# Mean nearest-neighbour distance and effective hole mass of crystals of four elements

The table lists mean nearest-neighbour distance and effective hole mass for 9 crystals of four elements, calculated with r2SCAN in GPAW.

```
crystal,mean nearest-neighbour distance (Å),hole mass (mₑ)
Ti4PdPt3Sn4 (P-43m),2.6631,0.745
BaTiSO2 (P4/mmm),2.2965,0.606
Mg2SiGeO6 (Cm),1.7540,2.820
ZnAg2SiS4 (I-42m),2.2742,1.097
Sr2TiPbO6 (P4/mmm),2.1473,0.530
Cd4TeSeS2 (Cm),2.5989,0.322
Ti2SiGeO8 (Imm2),1.8412,1.611
AlGaIn2Sb4 (I-42m),2.7118,0.086
Al2CuAgTe4 (Aem2),2.6031,0.503
```

Mean nearest-neighbour distance ranges from 1.7540 Å for Mg2SiGeO6 to 2.7118 Å for AlGaIn2Sb4. The mean nearest-neighbour distance and the effective hole mass tend to move in opposite directions: a larger mean nearest-neighbour distance mostly comes with a smaller effective hole mass. An exception: Ti4PdPt3Sn4 has a larger mean nearest-neighbour distance than Sr2TiPbO6 (2.6631 Å against 2.1473 Å), while its effective hole mass is larger (0.745 mₑ against 0.530 mₑ).